Here are 11 point defects in crystals that contain arsenic, with their outward shift of the neighbours and maximum shift of a host atom as calculated with GFN1-xTB using tblite.

| crystal | crystal structure | defect | mean outward shift of neighbours (Å) | max. shift of a host atom (Å) |
|---|---|---|---|---|
| GaAs | Pa-3 | Ga-on-As antisite, cell of 32 atoms | 0.084 | 0.436 |
| In2AsP | Pmm2 | P vacancy, +1% biaxial strain in the (100) plane, cell of 31 atoms | -0.529 | 0.549 |
| Ga3AlAs4 | Cm | As-on-Ga antisite (site 2 of 3), +1% biaxial strain in the (001) plane, cell of 32 atoms | 0.145 | 0.557 |
| In4As3P | I-42m | As-on-P antisite, cell of 32 atoms | 0.048 | 0.049 |
| AlAs | zinc blende | As-on-Al antisite, cell of 32 atoms | 0.259 | 0.259 |
| B6AsP5 | Cm | As-on-P antisite (site 5 of 5), cell of 36 atoms | 0.043 | 0.046 |
| GaAl3As4 | Amm2 | Al-on-Ga antisite, cell of 64 atoms | -0.069 | 0.071 |
| GaB5As6 | Pmm2 | Ga-on-As antisite (site 3 of 4), cell of 24 atoms | 0.061 | 0.076 |
| AlGa2As3 | Pm | Ga-on-Al antisite (site 2 of 2), cell of 24 atoms | 0.060 | 0.061 |
| Ga4SbAs3 | P-43m | As-on-Sb antisite, cell of 32 atoms | -0.134 | 0.134 |
| GaAlAs2 | Cm | As vacancy (site 2 of 4), −0.8% biaxial strain in the (100) plane, cell of 31 atoms | -0.476 | 0.842 |

The As-on-Al antisite in AlAs tops the list for outward shift of the neighbours with 0.259 Å, while the P vacancy in In2AsP comes last with -0.529 Å. In this table, maximum shift of a host atom and outward shift of the neighbours show no clear relation to each other. In maximum shift of a host atom, the P vacancy in In2AsP and the As-on-Ga antisite in Ga3AlAs4 hardly differ (0.549 Å and 0.557 Å), yet the outward shift of the neighbours of the P vacancy in In2AsP is -0.529 Å while that of the As-on-Ga antisite in Ga3AlAs4 is 0.145 Å.